This table lists the density, volume per atom, bulk modulus and Young's modulus of 10 crystals that contain cobalt, which I calculated with SevenNet-0 in SevenNet.

```
crystal              density (g/cm³)  volume per atom (Å³)  bulk modulus (GPa)  Young's modulus (GPa)
Al4Co (R-3m)                   3.703                14.967                99.8                   61.9
CoPt (P4/mmm)                 15.529                13.581               212.6                  187.2
CoNiSiGe (Pmc2_1)              7.161                12.658               161.2                  115.6
TaCo5IrMo (Amm2)              12.850                12.338               240.0                  144.2
Al5CoNi3Cu (P4mm)              5.870                12.263               147.4                   98.1
Zn2CdCo6Si3 (Cmmm)             7.829                12.037               193.5                  149.5
Co5Pd (R32)                    9.420                11.783               177.6                  132.1
Co2P (antifluorite)            7.147                11.528               202.2                  153.4
Fe2CoNi (R-3m)                 8.429                11.294               162.8                  137.2
Mn3CoB4 (Pm)                   6.824                 8.120               208.5                  199.3
```

The Young's modulus ranges from 61.9 GPa for Al4Co up to 199.3 GPa for Mn3CoB4. On the whole, a higher Young's modulus goes with a higher bulk modulus in this table. This does not hold for Co2P and TaCo5IrMo: Co2P has the higher Young's modulus of the two, 153.4 GPa against 144.2 GPa, and still the lower bulk modulus, 202.2 GPa against 240.0 GPa.